Using VASP at the rSCAN level, we calculated the ionisation energy, electron affinity and minimum direct gap of 19 films with (001) faces. The results are tabulated below. The crystal structures were relaxed beforehand with r2SCAN.

| crystal | crystal structure | film | ionisation energy (eV) | electron affinity (eV) | minimum direct gap (eV) |
|---|---|---|---|---|---|
| Li4HN(001) | I4_1/a | 12.3 Å | 2.54 | 1.4 | 1.359 |
| SnO2(001) | Pbcn | 10.5 Å | 7.61 | 6.5 | 1.090 |
| MgHf2O5(001) | Cmcm | 5.2 Å | 5.76 | 2.0 | 4.165 |
| CsK2I3(001) | – | 12 Å, K at the surface | 5.96 | 1.9 | 4.132 |
| LiScO2(001) | P4_12_12 | 8.2 Å | 5.30 | 1.4 | 3.886 |
| GeO2(001) | P4_12_12 | 12.6 Å | 8.40 | 5.7 | 2.716 |
| CdCl2(001) | Pnnm | 5.8 Å | 7.66 | 4.6 | 3.165 |
| BaWO4(001) | I4_1/a | 12.5 Å | 7.28 | 2.3 | 4.985 |
| InCl(001) | Cmcm | 9.0 Å | 5.45 | 3.3 | 2.269 |
| SrH2(001) | Pnma | 10.8 Å | 4.63 | 1.2 | 3.561 |
| Ag2CO3(001) | P2_1/m | 14.8 Å | 6.55 | 5.5 | 1.162 |
| MgO(001) | rock salt | 12.6 Å | 5.54 | 1.2 | 4.292 |
| KHgSe(001) | C2/m | 14.5 Å | 3.50 | 2.4 | 1.193 |
| AgReO4(001) | I4_1/a | 11.6 Å | 7.43 | 5.2 | 2.374 |
| CsAg2I3(001) | – | 12 Å, Ag at the surface | 6.72 | 5.5 | 1.265 |
| CsI(001) | – | 12 Å, Cs at the surface | 5.71 | 1.3 | 4.415 |
| NaH(001) | rock salt | 12.0 Å | 4.46 | 0.8 | 4.408 |
| CaCl2(001) | Pnnm | 6.2 Å | 6.88 | 1.5 | 5.464 |
| CsRb2I3(001) | – | 12 Å, Rb at the surface | 5.86 | 1.7 | 4.264 |

Crystals with a higher ionisation energy generally have a larger electron affinity as well, although the trend is not without exceptions. The tendency does not hold for CsI(001) and KHgSe(001). The ionisation energy is 5.71 eV for CsI(001) and 3.50 eV for KHgSe(001), while the electron affinity is 1.3 eV and 2.4 eV respectively, so the electron affinity of CsI(001) is smaller.